This table lists density of states near the Fermi level and defect formation energy for 9 point defects in crystals that contain titanium, all calculated with PBE in CP2K.

```
crystal,crystal structure,defect,DOS within 0.4 eV of the Fermi level (states/eV per atom),defect formation energy (eV)
TiOs,CsCl type,"Os vacancy, cell of 31 atoms",0.298,2.5
Ti3CN2,P-3m1,"N-on-C antisite, cell of 24 atoms",0.397,-1.6
Ti2SiGe,Pmmm,"Si-on-Ti antisite (site 2 of 2), cell of 32 atoms",0.641,1.7
TiAl4,Immm,"Al-on-Ti antisite, cell of 35 atoms",0.600,-0.2
TiTaMo4,Amm2,"Mo-on-Ta antisite, cell of 36 atoms",0.686,0.0
Ti2C,Fd-3m,"Ti vacancy, cell of 23 atoms",0.718,3.8
TiMoC,P3m1,"Ti-on-Mo antisite, cell of 27 atoms",0.630,-0.6
TiAl4Cu,Cmmm,"Ti-on-Al antisite (site 5 of 5), cell of 24 atoms",0.521,0.6
TiNb2CN2,P-3m1,"H interstitial, cell of 25 atoms",0.399,2.0
```

As far as this table goes, density of states near the Fermi level and defect formation energy look unrelated. These are neutral defects, and any atom added or removed is exchanged with its pure element.